For each of 6 point defects in crystals that contain vanadium, the table gives maximum atomic spin moment and density of states near the Fermi level. Values are results of r2SCAN+rVV10 calculations carried out with the unnamed code. Geometry relaxation had been carried out with PBE+D3(BJ) and was not repeated here.

| crystal | crystal structure | defect | max. spin moment of an atom (μB) | DOS within 0.4 eV of the Fermi level (states/eV per atom) |
|---|---|---|---|---|
| VWSeS3 | P3m1 | Cr-doped, cell of 24 atoms | 1.738 | 0.22 |
| VSeS | P-6m2 | S vacancy (site 1 of 2), cell of 35 atoms | 1.447 | 0.27 |
| ScVSe2S2 | P3m1 | S vacancy (next to 3 Sc), cell of 23 atoms | 0.973 | 0.29 |
| V2TeSeS2 | P3m1 | V vacancy (next to 6 S), cell of 35 atoms | 0.958 | 0.31 |
| VWSe2S2 | P3m1 | W vacancy, cell of 23 atoms | 0.866 | 0.40 |
| VWS4 | Amm2 | V-on-W antisite, −3% biaxial strain in the (10-10) plane, cell of 24 atoms | 0.817 | 0.28 |

Of the crystals listed, the W vacancy in VWSe2S2 has the highest density of states near the Fermi level, at 0.40 states/eV per atom, and Cr-doped VWSeS3 the lowest, at 0.22 states/eV per atom. The density of states near the Fermi level and the maximum atomic spin moment broadly move in opposite directions: a higher density of states near the Fermi level usually comes with a smaller maximum atomic spin moment. The V vacancy in V2TeSeS2 and the V-on-W antisite in VWS4 do not follow this tendency. The V vacancy in V2TeSeS2 has the higher density of states near the Fermi level (0.31 states/eV per atom against 0.28 states/eV per atom), but its maximum atomic spin moment (0.958 μB) is larger than that of the V-on-W antisite in VWS4 (0.817 μB).